We report here the band gaps of 10 crystals that contain indium, as calculated at the PBE level in GPAW. The crystal structures used in these calculations had previously been relaxed with PBEsol. The mean atomic mass given in the table is derived from the composition alone and is not a result of the calculations.

```
crystal                band gap (eV)  mean atomic mass (u)
BaIn2AgIr (I4mm)               0.000                133.41
Sc4InN5 (I4/m)                 0.998                 36.47
InCuPt (half-Heusler)          0.000                124.48
AlGa2In3As6 (C222)             0.211                 80.03
Sc3AlIn2N6 (Cm)                0.700                 39.63
ScGaIn2N4 (P3m1)               0.985                 50.04
InAuSe2 (P3m1)                 0.000                117.43
GaInSe2 (I222)                 0.000                 85.62
LiIn3Co6Sb3 (P-6m2)            0.000                 82.33
InAlSb2 (P-4m2)                0.567                 96.33
```

Averaged over the 3 crystals that contain scandium, the band gap is 0.894 eV. For the other crystals the mean is 0.111 eV. Crystals with a higher mean atomic mass generally have a smaller band gap. InAlSb2 and LiIn3Co6Sb3 depart from this pattern: with 96.33 u against 82.33 u, InAlSb2 has the higher mean atomic mass, yet its band gap of 0.567 eV is larger than the 0.000 eV found for LiIn3Co6Sb3.